Calculations with SevenNet at the SevenNet-0 level supply the formation energy and mean nearest-neighbour distance of the 10 crystals that contain lithium assembled in the table. The mean atomic mass requires no calculation, since it is fixed by the formula of each crystal.

| crystal | formation energy (eV/atom) | mean nearest-neighbour distance (Å) | mean atomic mass (u) |
|---|---|---|---|
| Li2Te (antifluorite) | -1.03 | 2.82 | 47.16 |
| LiLaGeP2 (Pmmm) | -0.73 | 2.66 | 56.09 |
| Li8ICl7 (Fm-3m) | -1.77 | 2.58 | 26.91 |
| LiScZn4Ge4 (P4mm) | -0.16 | 2.58 | 60.39 |
| Li2ZnGe (Cmcm) | -0.30 | 2.57 | 37.97 |
| Li2TaSbO6 (R3) | -2.22 | 1.98 | 41.26 |
| Li7HfO6 (R3) | -2.15 | 1.96 | 23.08 |
| LiAgO (P-42m) | -0.87 | 1.95 | 43.60 |
| LiAlF4 (R-3m) | -3.06 | 1.94 | 18.32 |
| Li4TeSeO8 (Amm2) | -1.44 | 1.83 | 25.88 |

- Of the crystals in the table, LiScZn4Ge4 has the highest formation energy, at -0.16 eV/atom, while LiAlF4 has the lowest, at -3.06 eV/atom.
- In most of these crystals a higher mean atomic mass is matched by a higher formation energy, although this holds as a tendency rather than a rule.
- A counterexample is provided by Li2Te, whose mean atomic mass is higher than that of Li2ZnGe (47.16 u against 37.97 u) while its formation energy is lower (-1.03 eV/atom against -0.30 eV/atom).
- Averaged over the 3 crystals that contain germanium, the formation energy is -0.40 eV/atom, while the other crystals average -1.79 eV/atom.